The band gaps reported here for 11 crystals of three elements are calculated values. I obtained them with LDA, as implemented in Quantum ESPRESSO, and list them in the table. I took the crystal structures from earlier relaxations performed with r2SCAN+rVV10. I obtained the mean atomic mass from the chemical formula alone, not from the calculations.

| crystal | structure | band gap (eV) | mean atomic mass (u) |
|---|---|---|---|
| CdPbTe2 | Cm | 0.74 | 143.7 |
| W3MoTe8 | Imm2 | 0.77 | 139.0 |
| W3Te5O | Cm | 0.77 | 133.9 |
| In2GeTe4 | R-3m | 0.00 | 116.1 |
| WMo3Se8 | Pmm2 | 0.85 | 92.0 |
| SnPb5O8 | P-1 | 2.42 | 91.6 |
| SnPbC2 | P3m1 | 0.00 | 87.5 |
| Sc2Ge2Se5 | P-3m1 | 0.70 | 70.0 |
| Mo2TeS3 | P3m1 | 0.23 | 69.3 |
| GeSnS2 | Pmc2_1 | 0.81 | 63.9 |
| VPtS4 | P-3m1 | 0.00 | 62.4 |

The crystals WMo3Se8 and SnPb5O8 have nearly the same mean atomic mass, 92.0 u and 91.6 u, yet their band gaps differ clearly, 0.85 eV against 2.42 eV. I see no systematic connection between the band gap and the mean atomic mass in these data. It is well established that LDA tends to give band gaps below the measured values.